# A table of work function, density of states near the Fermi level and surface energy for films that contain rhodium

In the table that follows, each of 11 films that contain rhodium is listed with its work function, density of states near the Fermi level and surface energy, as calculated in VASP with PBE.

```
crystal         crystal structure    film  work function (eV)  DOS within 0.2 eV of the Fermi level (states/eV per atom)  surface energy (J/m²)
RhRu(001)                    C2/m   4.6 Å               4.676                                                       1.83                  2.565
AlRh(110)               CsCl type  10.6 Å               4.855                                                       0.37                  1.793
PtRhO4(010)                  Cmmm   6.5 Å               6.652                                                       0.70                  0.900
RhPb2(101)                 I4/mcm   8.9 Å               3.969                                                       0.61                  0.519
CdRh2Pb3(110)                Fmm2   7.5 Å               3.990                                                       0.68                  0.730
RhGe(100)                    Pnma   8.6 Å               4.610                                                       0.67                  1.910
RhSi(001)                  P2_1/c   7.7 Å               4.611                                                       0.40                  1.477
Al2NiRh(110)               P4/mmm   4.2 Å               4.769                                                       0.57                  1.710
Al5Co2Rh3(100)               C2/m   6.0 Å               4.540                                                       0.61                  2.255
PtRh(101)                  P4/mmm  20.3 Å               5.412                                                       1.90                  1.722
Rh5Ir(100)                   C2/m  19.9 Å               5.107                                                       1.43                  2.037
```

Sorting the crystals by surface energy leaves the density of states near the Fermi level scattered, so within this table the two are not clearly related.